## Crystals that contain scandium: band gap and formation energy

We calculated band gap and formation energy for 8 crystals that contain scandium with PBE, running Quantum ESPRESSO 7.5. The values follow.

```
crystal    structure  band gap (eV)  formation energy (eV/atom)
ScGa6InN8       R-3m            0.7                       -0.16
Sc4GaN5         C2/m            0.5                       -1.50
Sc4AlN5         C2/m            0.3                       -1.73
Sc3NiC4         Immm            0.0                       -0.50
Sc4BN5          C2/m            0.2                       -1.13
Sr4ScNbO8       C2/m            2.4                       -3.00
YScMn2O6       P-3m1            0.0                       -2.61
ScAlInN3        C2/m            2.3                       -0.82
```

In these data, band gap does not follow formation energy in any clear way.

Not all of these crystals are necessarily possible to make, which these calculations cannot show, and some exist only on paper.